### Calculated outward shift of the neighbours and maximum gap near the Fermi level of phosphorus vacancies

For 10 phosphorus vacancies, the outward shift of the neighbours and maximum gap near the Fermi level were calculated with PBE using the unnamed plane-wave code. The results are given in the table.

\begin{tabular}{lrrrr}
\hline
crystal & crystal structure & defect & mean outward shift of neighbours (Å) & max. gap near the Fermi level (eV) \\
\hline
AlP & zinc blende & P vacancy, cell of 53 atoms & -0.14 & 1.1 \\
GaAlP2 & P-4m2 & P vacancy, cell of 31 atoms & -0.18 & 1.0 \\
InP & zinc blende & P vacancy, cell of 31 atoms & -0.21 & 0.8 \\
SiGe5AsP5 & – & P vacancy (site 2 of 5), sheet, cell of 35 atoms & -0.10 & 0.6 \\
In4As3P & Cmm2 & P vacancy, cell of 31 atoms & -0.13 & 0.5 \\
Ga2AsP & Cm & P vacancy (site 1 of 2), cell of 31 atoms & -0.16 & 0.5 \\
SiP & – & P vacancy (site 2 of 3), sheet, cell of 35 atoms & -0.17 & 0.5 \\
Al2GaIn2P5 & Pm & P vacancy (site 8 of 10), cell of 39 atoms & -0.17 & 0.4 \\
GaInP2 & Pmn2\_1 & P vacancy (next to 1 Ga and 3 In), −2.25\% biaxial strain in the (001) plane, cell of 31 atoms & -0.23 & 0.4 \\
Ga4P3N & P-4m2 & P vacancy (site 1 of 2), cell of 31 atoms & -0.12 & 0.3 \\
\hline
\end{tabular}

The data give no indication of a systematic dependence of the maximum gap near the Fermi level on the outward shift of the neighbours. With -0.10 Å, the outward shift of the neighbours of the P vacancy in SiGe5AsP5 is the largest in the set. With -0.23 Å, that of the P vacancy in GaInP2 is the smallest. The 3 crystals that contain arsenic have a mean outward shift of the neighbours of -0.13 Å, compared with -0.17 Å for the others.